For 10 crystals of space group Cm, the effective electron mass, effective hole mass and band gap were calculated at the mBJ level using VASP. The results are collected in the following table. These calculations start from structures relaxed with PBEsol. The mean atomic mass follows from the formula alone and is not computed.

```json
[
  {"crystal": "MgZn3Hg2Se6", "electron mass (mₑ)": 0.178, "hole mass (mₑ)": 0.47, "mean atomic mass (u)": 91.3, "band gap (eV)": 1.5},
  {"crystal": "Y2Al3GaN6", "electron mass (mₑ)": 0.384, "hole mass (mₑ)": 1.58, "mean atomic mass (u)": 34.4, "band gap (eV)": 3.4},
  {"crystal": "In2Cd3SnO8", "electron mass (mₑ)": 0.285, "hole mass (mₑ)": 4.93, "mean atomic mass (u)": 58.1, "band gap (eV)": 1.8},
  {"crystal": "Sc2AlBiO6", "electron mass (mₑ)": 1.118, "hole mass (mₑ)": 1.40, "mean atomic mass (u)": 42.2, "band gap (eV)": 2.6},
  {"crystal": "MgZn3Hg2S6", "electron mass (mₑ)": 0.286, "hole mass (mₑ)": 0.71, "mean atomic mass (u)": 67.8, "band gap (eV)": 2.1},
  {"crystal": "Sc5GaInN7", "electron mass (mₑ)": 0.539, "hole mass (mₑ)": 0.90, "mean atomic mass (u)": 36.2, "band gap (eV)": 1.7},
  {"crystal": "Sc4AlGaN6", "electron mass (mₑ)": 0.670, "hole mass (mₑ)": 0.51, "mean atomic mass (u)": 30.0, "band gap (eV)": 1.9},
  {"crystal": "MgZn3Hg2Te6", "electron mass (mₑ)": 0.148, "hole mass (mₑ)": 0.33, "mean atomic mass (u)": 115.6, "band gap (eV)": 1.3},
  {"crystal": "YSc3InN5", "electron mass (mₑ)": 0.474, "hole mass (mₑ)": 0.72, "mean atomic mass (u)": 40.9, "band gap (eV)": 1.7},
  {"crystal": "Mg3Zn5O8", "electron mass (mₑ)": 0.387, "hole mass (mₑ)": 1.30, "mean atomic mass (u)": 33.0, "band gap (eV)": 3.3}
]
```

The effective hole mass is largest for In2Cd3SnO8 and smallest for MgZn3Hg2Te6, at 4.93 mₑ and 0.33 mₑ respectively. Crystals with a larger band gap tend to have a larger effective hole mass as well. The trend does not hold for every pair. Mg3Zn5O8 has the larger band gap (3.3 eV against 1.8 eV), yet its effective hole mass is smaller than that of In2Cd3SnO8 (1.30 mₑ against 4.93 mₑ). The mean effective hole mass is 2.54 mₑ over the 3 crystals that contain oxygen and 0.75 mₑ over the rest. The series MgZn3Hg2S6 0.71 mₑ, MgZn3Hg2Se6 0.47 mₑ, MgZn3Hg2Te6 0.33 mₑ varies only one element down a group of the periodic table. The effective hole mass falls at every step. Calculations of this kind do not show whether all of these crystals can be made. Some of them exist only on paper.